Computed density of states near the Fermi level, distance to the site's neighbours and change in volume per atom across point defects in crystals that contain zirconium

We report the density of states near the Fermi level, distance to the site's neighbours and change in volume per atom of 10 point defects in crystals that contain zirconium. The values were obtained from PBEsol calculations in the unnamed plane-wave code.

```
crystal      crystal structure                      defect  DOS within 0.4 eV of the Fermi level (states/eV per atom)  mean distance to neighbours (Å)  change in volume (%)
Zr3AlIn2                P4/mmm  Sn-doped, cell of 24 atoms                                                        0.7                            3.024                   1.0
ZrTi3Mo4Si8                 C2  Nb-doped, cell of 32 atoms                                                        0.6                            2.803                   0.7
Zr5S8                     R-3m  Cl-doped, cell of 52 atoms                                                        0.4                            2.730                   0.4
ZrNi2Si2                I4/mmm  Cu-doped, cell of 25 atoms                                                        0.5                            2.295                   0.4
ZrNi3                 P6_3/mmc                      25% Hf                                                        0.3                            2.637                  -0.3
Zr5Te4                    I4/m                       4% Ta                                                        0.6                            3.076                  -0.6
Zr5Si3                P6_3/mcm  Nb-doped, cell of 32 atoms                                                        0.5                            2.750                  -0.8
ZrTe                   WC type   S-doped, cell of 36 atoms                                                        0.3                            2.752                  -1.3
Zr5C3N2                   R-3m  Mo-doped, cell of 30 atoms                                                        0.3                            2.268                  -1.4
Zr5Al2C3                  R-3m   W-doped, cell of 30 atoms                                                        0.3                            2.128                  -2.3
```

The change in volume per atom is largest for Sn-doped Zr3AlIn2 and smallest for W-doped Zr5Al2C3. Crystals with a higher density of states near the Fermi level tend to have a larger change in volume per atom as well. The tendency does not hold for Zr5Te4 with 4% Ta and Cl-doped Zr5S8. Although Zr5Te4 with 4% Ta has a higher density of states near the Fermi level, 0.6 states/eV per atom compared with 0.4 states/eV per atom, its change in volume per atom of -0.6 % is smaller than the 0.4 % of Cl-doped Zr5S8.